## Crystals of space group P-4m2 that contain bismuth: elastic constant C13 and lattice parameter a

We compute the elastic constant C13 and lattice parameter a of 9 crystals of space group P-4m2 that contain bismuth with PBEsol, using VASP, and collect the results in the table.

| crystal | C13 (GPa) | a (Å) |
|---|---|---|
| In2BiSb | 31.6 | 4.69 |
| In2BiAs | 35.4 | 4.52 |
| ZrTiCo2Bi2 | 75.2 | 4.28 |
| Al2BiAs | 41.6 | 4.24 |
| AlInBi2 | 31.2 | 4.63 |
| Al4Bi2SbAs | 39.1 | 4.34 |
| In2BiP | 37.7 | 4.44 |
| GaInBiAs | 37.2 | 4.37 |
| Al4Bi3As | 36.5 | 4.37 |

Where the elastic constant C13 is higher, the lattice parameter a is usually smaller. An exception is In2BiP, whose elastic constant C13 of 37.7 GPa is higher than that of Al4Bi3As (36.5 GPa), while its lattice parameter a, 4.44 Å, is larger than that of Al4Bi3As, 4.37 Å.